The table lists the band gaps of 14 crystals that contain phosphorus, calculated at the PBE0@PBE level with GPAW. The crystal structures entering these calculations had been optimized with r2SCAN. Unlike the other columns, the mean atomic mass is determined by the formula alone and not by the calculations.

```
crystal     structure  mean atomic mass (u)  band gap (eV)
Ca2PH3O6        P-62m                 17.51            4.2
In5As2P3           Cm                 81.69            1.4
Ga5InP6          P3m1                 54.11            2.4
Al2SbP            R3m                 51.67            1.8
K4ZnP2           R-3m                 40.53            2.3
Al2PN           P-4m2                 24.74            2.7
Ca6P3Br2Cl       P31m                 44.05            3.5
AlIn3P4         P-43m                 61.92            2.5
Ga4As3P          Amm2                 66.83            2.2
GaIn2AsP2          Cm                 72.71            1.7
GaInP2          P-4m2                 61.62            2.3
SnP2H5CI3        Amm2                 48.20            2.4
NaSnP          P6_3mc                 57.56            1.7
KPO3              R3m                 23.61            5.9
```

Crystals with a higher mean atomic mass tend to have a smaller band gap. This tendency is not without exceptions. Although AlIn3P4 has the higher mean atomic mass (61.92 u against 51.67 u for Al2SbP), its band gap of 2.5 eV is larger than that of Al2SbP, 1.8 eV. The largest band gap in the table, 5.9 eV, belongs to KPO3, and the smallest, 1.4 eV, to In5As2P3. The 3 crystals that contain arsenic have a mean band gap of 1.8 eV, compared with 2.9 eV for the remaining entries.